Below are the formation energy, band gap, density and volume per atom of 6 crystals that contain lithium, each calculated with vdW-DF-cx using SIESTA.

```json
[
  {"crystal": "Li5In3O4 (C2/m)", "formation energy (eV/atom)": -1.24, "band gap (eV)": 0.00, "density (g/cm³)": 4.035, "volume per atom (Å³)": 15.20},
  {"crystal": "SrLi2 (cubic Laves)", "formation energy (eV/atom)": -0.05, "band gap (eV)": 0.00, "density (g/cm³)": 1.762, "volume per atom (Å³)": 31.88},
  {"crystal": "LiBi6Se8 (R-3)", "formation energy (eV/atom)": -0.35, "band gap (eV)": 0.00, "density (g/cm³)": 7.543, "volume per atom (Å³)": 27.78},
  {"crystal": "LiNbCl6 (R-3)", "formation energy (eV/atom)": -1.68, "band gap (eV)": 1.93, "density (g/cm³)": 2.855, "volume per atom (Å³)": 22.72},
  {"crystal": "Li2TiWO6 (R3)", "formation energy (eV/atom)": -2.69, "band gap (eV)": 2.82, "density (g/cm³)": 5.595, "volume per atom (Å³)": 10.14},
  {"crystal": "Li2ZrWO6 (R3)", "formation energy (eV/atom)": -2.76, "band gap (eV)": 3.08, "density (g/cm³)": 5.877, "volume per atom (Å³)": 10.88}
]
```

SrLi2 has the highest formation energy here (-0.05 eV/atom), while Li2ZrWO6 has the lowest (-2.76 eV/atom). The formation energy and the band gap tend to move in opposite directions in this table. Averaged over the 3 crystals that contain oxygen, the formation energy is -2.23 eV/atom, against -0.69 eV/atom for the rest.